Elastic constant C33, elastic constant C11 and maximum zone-centre phonon frequency without LO shift across crystals that contain ruthenium

This table covers 13 crystals that contain ruthenium. Its columns give the elastic constant C33, elastic constant C11 and maximum zone-centre phonon frequency without LO shift, computed with SevenNet-l3i5 using SevenNet 0.13.0.

| crystal | structure | C33 (GPa) | C11 (GPa) | max. phonon at Γ, no LO shift (cm⁻¹) |
|---|---|---|---|---|
| Ba3TaRu2O9 | P4/mmm | 174.8 | 277 | 638.48 |
| KRu2BiO6 | P4/mmm | 277.6 | 237 | 593.25 |
| Sc2RuBiO6 | R3 | 159.6 | 220 | 553.26 |
| TiRuCN | P4/mmm | 560.7 | 359 | 550.62 |
| BaSrRu2O6 | P4/mmm | 231.1 | 246 | 531.88 |
| Ru2P | P-62m | 298.9 | 307 | 452.45 |
| Co2RuSi6 | P-3m1 | 228.5 | 188 | 430.20 |
| Al5Ru | I4/mcm | 208.2 | 133 | 398.46 |
| Al4CoNiRu2 | I4/mmm | 254.4 | 283 | 333.68 |
| CuRu3 | P4/mmm | 308.3 | 459 | 275.99 |
| Ru4GeSn3 | R3 | 227.8 | 184 | 245.25 |
| Pd2IrRuGe2 | P-6m2 | 316.0 | 245 | 242.54 |
| InRuSn4 | I4/mcm | 76.3 | 72 | 142.95 |

The elastic constant C33 and the elastic constant C11 tend to move together. A higher elastic constant C33 usually comes with a higher elastic constant C11. There can be exceptions. KRu2BiO6 and Ba3TaRu2O9 break the pattern. The elastic constant C33 of KRu2BiO6 is higher: 277.6 GPa against 174.8 GPa. But its elastic constant C11 is lower: 237 GPa against 277 GPa. Pd2IrRuGe2 and Al4CoNiRu2 are another case. Compare the elastic constant C33 first: 316.0 GPa for Pd2IrRuGe2 and 254.4 GPa for Al4CoNiRu2. So Pd2IrRuGe2 has the higher elastic constant C33. Now the elastic constant C11: 245 GPa for Pd2IrRuGe2 and 283 GPa for Al4CoNiRu2. So the elastic constant C11 of Pd2IrRuGe2 is lower, which goes against the tendency.